A table of minimum direct gap and electron affinity for films with (11-20) faces that contain antimony

VASP calculations at the SCAN level supplied the minimum direct gap and electron affinity of the 9 films with (11-20) faces that contain antimony collected here. Before these calculations, the crystal structures were relaxed with PBE.

```
crystal              crystal structure   film  minimum direct gap (eV)  electron affinity (eV)
AlInSbAs(11-20)                    R3m  6.6 Å                    0.704                     4.6
Ga2In3Sb2As3(11-20)                R3m  6.6 Å                    0.801                     4.5
GaInSb2(11-20)                    P3m1  4.5 Å                    1.422                     3.8
InAlSb2(11-20)                     R3m  9.1 Å                    1.112                     3.9
Al2SbAs(11-20)                     R3m  8.5 Å                    1.519                     4.2
GaInSbAs(11-20)                   P3m1  8.7 Å                    1.100                     4.0
Al3Sb2As(11-20)                   P3m1  6.4 Å                    0.351                     5.0
AlInBiSb(11-20)                    R3m  6.9 Å                    0.451                     4.6
Al2InSb3(11-20)                   P3m1  9.0 Å                    1.332                     4.0
```

A larger minimum direct gap generally goes with a smaller electron affinity here, although individual crystals may not follow it. One pair that goes against it is Al2SbAs(11-20) and InAlSb2(11-20). Although Al2SbAs(11-20) has the larger minimum direct gap, 1.519 eV compared with 1.112 eV, its electron affinity of 4.2 eV is larger than the 3.9 eV of InAlSb2(11-20).